The table lists the formation energy and volume per atom of 11 crystals that contain rhodium, calculated with MACE-MPA-0 in MACE 0.3.16. The mean atomic mass is included for reference. It is derived from the formula rather than from the calculations.

\begin{tabular}{lrrrr}
\hline
crystal & structure & mean atomic mass (u) & formation energy (eV/atom) & volume per atom (Å³) \\
\hline
Pt2RhIrO8 & Immm & 67.77 & -0.78 & 11.2 \\
Co8RhRu & P3m1 & 67.54 & 0.07 & 11.7 \\
Co2RhRu & R-3m & 80.46 & 0.15 & 12.8 \\
Ca4RhIrO8 & C2/m & 41.67 & -2.16 & 12.9 \\
Al6CoRh3Ru2 & Pmmm & 60.97 & -0.89 & 13.2 \\
Al2RhRu & P4/mmm & 64.49 & -0.93 & 13.6 \\
RhRu & P-3m1 & 101.99 & 0.00 & 14.0 \\
GaRh5P & P4/mmm & 87.89 & -0.41 & 14.2 \\
RhIr & R-3m & 147.56 & -0.01 & 14.2 \\
LiNiRhBi & F-43m & 94.38 & -0.14 & 15.6 \\
RhIrSb2Se2 & P2\_1 & 116.10 & -0.50 & 20.4 \\
\hline
\end{tabular}

A higher mean atomic mass is, for most entries, accompanied by a larger volume per atom. Pt2RhIrO8 and Ca4RhIrO8 run counter to this tendency. With 67.77 u, Pt2RhIrO8 has a higher mean atomic mass than Ca4RhIrO8 with 41.67 u, but a smaller volume per atom: 11.2 Å³ compared with 12.9 Å³. RhIrSb2Se2 and Pt2RhIrO8 mark the two ends of the volume per atom range, at 20.4 Å³ and 11.2 Å³ respectively.